Data brief on point defects in crystals that contain sulfur: density of states near the Fermi level and maximum atomic spin moment

This brief covers 7 point defects in crystals that contain sulfur. The density of states near the Fermi level and maximum atomic spin moment in the table come from my vdW-DF-C09 calculations in SIESTA. All calculations start from structures relaxed with PBE+D3(BJ).

```json
[
  {"crystal": "TaWS4", "crystal structure": "P-6m2", "defect": "V-doped, cell of 24 atoms", "DOS within 0.4 eV of the Fermi level (states/eV per atom)": 0.4, "max. spin moment of an atom (μB)": 0.0},
  {"crystal": "VWS4", "crystal structure": "P-6m2", "defect": "Ga-doped, cell of 24 atoms", "DOS within 0.4 eV of the Fermi level (states/eV per atom)": 0.4, "max. spin moment of an atom (μB)": 0.6},
  {"crystal": "ScVSe2S2", "crystal structure": "P3m1", "defect": "N-doped, cell of 24 atoms", "DOS within 0.4 eV of the Fermi level (states/eV per atom)": 0.5, "max. spin moment of an atom (μB)": 0.0},
  {"crystal": "TiWTe2S2", "crystal structure": "P-6m2", "defect": "Sb-doped, cell of 24 atoms", "DOS within 0.4 eV of the Fermi level (states/eV per atom)": 0.5, "max. spin moment of an atom (μB)": 0.1},
  {"crystal": "NbVS4", "crystal structure": "P-6m2", "defect": "Ti-doped, cell of 24 atoms", "DOS within 0.4 eV of the Fermi level (states/eV per atom)": 0.6, "max. spin moment of an atom (μB)": 0.9},
  {"crystal": "VWSe2S2", "crystal structure": "P3m1", "defect": "12.5% As", "DOS within 0.4 eV of the Fermi level (states/eV per atom)": 0.4, "max. spin moment of an atom (μB)": 0.7},
  {"crystal": "ZrNbMo2S8", "crystal structure": "P3m1", "defect": "Fe-doped, cell of 36 atoms", "DOS within 0.4 eV of the Fermi level (states/eV per atom)": 0.4, "max. spin moment of an atom (μB)": 1.2}
]
```

There is no evident trend connecting the maximum atomic spin moment with the density of states near the Fermi level in these data.